# Calculated Debye temperature, elastic constant C13 and lattice parameter a for crystals with the wurtzite structure

Entries: 10 crystals with the wurtzite structure. Columns: Debye temperature, elastic constant C13 and lattice parameter a, as calculated with PET-MAD-S 1.6 in UPET.

| crystal | elastic Debye temperature (K) | C13 (GPa) | a (Å) |
|---|---|---|---|
| AlN | 939 | 96.52 | 3.11 |
| GaN | 622 | 92.00 | 3.18 |
| MgS | 365 | 41.29 | 4.03 |
| BeTe | 314 | 20.92 | 3.99 |
| InP | 283 | 35.67 | 4.16 |
| CuO | 232 | 154.05 | 3.12 |
| MgTe | 196 | 23.19 | 4.57 |
| CdTe | 156 | 25.35 | 4.63 |
| HgS | 149 | 39.64 | 4.20 |
| HgTe | 137 | 23.88 | 4.64 |

The lattice parameter a ranges from 3.11 Å for AlN to 4.64 Å for HgTe. Crystals with a larger lattice parameter a mostly have a lower Debye temperature. MgS and CuO run against this: MgS has the larger lattice parameter a (4.03 Å against 3.12 Å), yet its Debye temperature is higher, 365 K against 232 K.